For 10 films that contain nitrogen, the table gives the density of states near the Fermi level and mean nearest-neighbour distance as calculated with PBEsol in the unnamed plane-wave code.

| crystal | crystal structure | film | DOS within 0.2 eV of the Fermi level (states/eV per atom) | mean nearest-neighbour distance (Å) |
|---|---|---|---|---|
| Nb2WCN2(010) | Amm2 | 4.4 Å | 0.766 | 2.091 |
| TiMoN(100) | Imma | 8.3 Å | 0.680 | 2.010 |
| TaNb3N4(100) | Imm2 | 5.9 Å | 0.674 | 2.062 |
| HfTi2NbN4(010) | C2/m | 6.1 Å | 0.515 | 2.017 |
| Ti2VCN2(11-20) | P3m1 | 7.4 Å | 0.505 | 1.969 |
| Nb5CN4(110) | I4/m | 4.9 Å | 0.497 | 2.086 |
| ZrTiNbN3(11-20) | P3m1 | 9.3 Å | 0.448 | 2.078 |
| Nb3Si3As2N(100) | – | 10 Å, N at the surface | 0.406 | 2.397 |
| Nb2AlN3(100) | C2/m | 9.3 Å | 0.349 | 2.012 |
| Hf2CrCN2(11-20) | P3m1 | 7.9 Å | 0.333 | 2.046 |

With 0.766 states/eV per atom, Nb2WCN2(010) has the highest density of states near the Fermi level of all, while the density of states near the Fermi level of Hf2CrCN2(11-20), 0.333 states/eV per atom, is the lowest in the table. The mean nearest-neighbour distance does not follow the density of states near the Fermi level in any recognisable way within this table.